## Point defects in crystals that contain oxygen: maximum gap near the Fermi level and change in volume per atom

This table holds calculated maximum gap near the Fermi level and change in volume per atom for 9 point defects in crystals that contain oxygen. The method was LDA, and the program VASP.

```
crystal    crystal structure                      defect  max. gap near the Fermi level (eV)  change in volume (%)
GeSn3O8                 Immm  Bi-doped, cell of 24 atoms                                0.25                  3.29
InAgO2                  R-3m  Ga-doped, cell of 28 atoms                                0.40                 -2.87
MgZn3O4                 P3m1   Y-doped, cell of 32 atoms                                1.03                  3.57
ZrHfTi2O8                 Pm                     12.5% N                                1.98                  1.73
Ta2O5                   Cmmm                    12.5% Zr                                2.31                  1.19
ZrGeO4                 I-4m2  Ta-doped, cell of 30 atoms                                2.94                  0.85
BaZrO3      cubic perovskite  Sn-doped, cell of 40 atoms                                3.28                 -0.55
BaSrS2O6                  Pm                      25% Bi                                3.65                  6.28
SiO2                  P3_221  Ge-doped, cell of 27 atoms                                5.29                  0.50
```

A plot of the maximum gap near the Fermi level against the change in volume per atom for these crystals would show no clear trend. The maximum gap near the Fermi level ranges from 0.25 eV for Bi-doped GeSn3O8 to 5.29 eV for Ge-doped SiO2.